Below are the shear modulus and Debye temperature of 8 crystals that contain bismuth. They come from PET-OMat-S calculations in UPET 0.3.1. The results do not establish that all these crystals can be prepared. A number of them are known only in theory.

| crystal | structure | shear modulus (GPa) | elastic Debye temperature (K) |
|---|---|---|---|
| GaIn2Bi3 | I-4m2 | 14.9 | 147 |
| BaMg2Bi2 | P-3m1 | 18.7 | 183 |
| NiAuSnBi | P3m1 | 27.4 | 188 |
| Li6CoBi2 | P-62m | 14.0 | 207 |
| LaScBi2O6 | R3 | 23.0 | 237 |
| NbGaBi | Cc | 41.6 | 250 |
| In2Ni6BiSb | Pmm2 | 43.4 | 285 |
| Al3Ga3Bi2N4 | Cm | 47.6 | 354 |

Al3Ga3Bi2N4 has the highest Debye temperature, 354 K. GaIn2Bi3 has the lowest Debye temperature, 147 K. Debye temperature and shear modulus mostly rise together. A higher Debye temperature usually comes with a higher shear modulus. Li6CoBi2 and BaMg2Bi2 go against this trend. The Debye temperature of Li6CoBi2 is higher (207 K against 183 K). Yet its shear modulus is lower: 14.0 GPa against 18.7 GPa.